Films that contain nitrogen: work function and density of states near the Fermi level

Calculations with PBE+rVV10L in VASP 6.6.1 supply the work function and density of states near the Fermi level of 10 films that contain nitrogen, and these values make up the table below. The geometries were not optimized anew: they had been relaxed beforehand with PBE.

```
crystal            crystal structure                     film  work function (eV)  DOS within 0.2 eV of the Fermi level (states/eV per atom)
RuWN(100)                     P4/nmm                    7.1 Å                4.69                                                       0.67
WN(11-20)                    WC type                   14.3 Å                4.59                                                       0.52
TaMoN2(10-10)                  P-3m1                    7.5 Å                4.47                                                       0.45
MoN(11-20)                   WC type                    7.2 Å                4.41                                                       0.68
Ti3Ta2N5(110)                      –   8 Å, Ta at the surface                4.19                                                       0.58
Sc4In2SbN5(10-10)                  –  11 Å, Sb at the surface                3.87                                                       0.30
Zr2Ti3N5(110)                      –   8 Å, Zr at the surface                3.45                                                       0.56
Ti2N(100)                     rutile                   19.8 Å                3.42                                                       0.74
TiN(001)                   rock salt                    4.3 Å                2.74                                                       0.59
HfN(001)                   rock salt                   11.3 Å                2.39                                                       0.33
```

No clear tendency links the density of states near the Fermi level with the work function in this set of crystals.